For 15 crystals of space group I4/mmm, the density of states near the Fermi level and Fermi velocity were calculated with PBE+SOC, using FLEUR, and are listed in the table. These calculations start from structures that had already been relaxed with PBEsol. The column for mean atomic mass needs no calculation, since the formula determines it.

```
crystal  DOS within 0.2 eV of the Fermi level (states/eV per atom)  mean atomic mass (u)  mean Fermi velocity (×10⁵ m/s)
AlCd2                                                         0.31                 83.93                           12.28
AlAu2                                                         0.24                140.31                           11.45
NbW2                                                          0.40                153.53                            7.89
NbMo2                                                         0.50                 94.94                            7.49
NbRe2                                                         0.77                155.11                            5.98
TaPd3                                                         0.36                125.05                            5.27
Hf2Pd                                                         0.60                154.47                            4.75
WGe2                                                          0.28                109.70                            4.54
TaGa3                                                         0.18                 97.53                            3.48
TaAl3                                                         0.15                 65.47                            3.29
LiTi2                                                         0.77                 34.22                            3.04
AlRh2                                                         1.16                 77.60                            2.86
Ti2Cd                                                         0.63                 69.38                            2.84
Ti2In                                                         1.14                 70.18                            2.56
VAl3                                                          0.20                 32.97                            2.14
```

At 12.28 ×10⁵ m/s, the Fermi velocity of AlCd2 is the highest in the set. At the other end is VAl3, with 2.14 ×10⁵ m/s. In most cases, a crystal whose Fermi velocity is higher also has a higher mean atomic mass. Compare AlCd2 with Hf2Pd: the Fermi velocity is 12.28 ×10⁵ m/s for AlCd2 and 4.75 ×10⁵ m/s for Hf2Pd, so AlCd2 has the higher Fermi velocity. Its mean atomic mass, however, is lower, 83.93 u against 154.47 u. A further case is AlAu2 compared with NbRe2. Although AlAu2 has the higher Fermi velocity (11.45 ×10⁵ m/s versus 5.98 ×10⁵ m/s), its mean atomic mass is lower, at 140.31 u versus 155.11 u. On average, the Fermi velocity is 2.81 ×10⁵ m/s for the 3 crystals that contain titanium, and 5.95 ×10⁵ m/s for the rest.